### The volume per atom and formation energy of crystals that contain zinc

Using r2SCAN+D3(BJ) in VASP 6.6.1, I worked out the volume per atom and formation energy for 9 crystals that contain zinc, and these calculated values make up the table below.

```
crystal    structure  volume per atom (Å³)  formation energy (eV/atom)
ZnGa2S4          I-4                  20.5                     -0.9484
ZnSe        wurtzite                  22.4                     -0.8234
ZnSe          P6_222                  20.2                     -0.6689
Mg2ZnAs2        P3m1                  19.5                     -0.6096
Zn2PCl          P3m1                  21.9                     -0.5528
ZnSnN2        Pna2_1                  13.4                     -0.1664
ZnCdC2N4        R-3m                  11.8                     -0.1001
Zn3SiSe         P3m1                  19.5                      0.0177
ZnAu2SiH8       P3m1                  13.5                      0.4422
```

ZnAu2SiH8 comes out with the highest formation energy in the table, 0.4422 eV/atom, whilst ZnGa2S4 has the lowest formation energy, -0.9484 eV/atom. There is a general tendency for the formation energy to be lower where the volume per atom is larger. Zn2PCl goes against this. Its volume per atom is larger than that of ZnSe (P6_222) (21.9 Å³ against 20.2 Å³), yet its formation energy is higher (-0.5528 eV/atom against -0.6689 eV/atom). Likewise, Zn3SiSe has a larger volume per atom than ZnSnN2 (19.5 Å³ and 13.4 Å³ respectively), but the formation energy of Zn3SiSe is higher, with 0.0177 eV/atom against -0.1664 eV/atom. With nearly equal volume per atom, 13.4 Å³ for ZnSnN2 and 13.5 Å³ for ZnAu2SiH8, the two crystals still have a clearly different formation energy, -0.1664 eV/atom and 0.4422 eV/atom.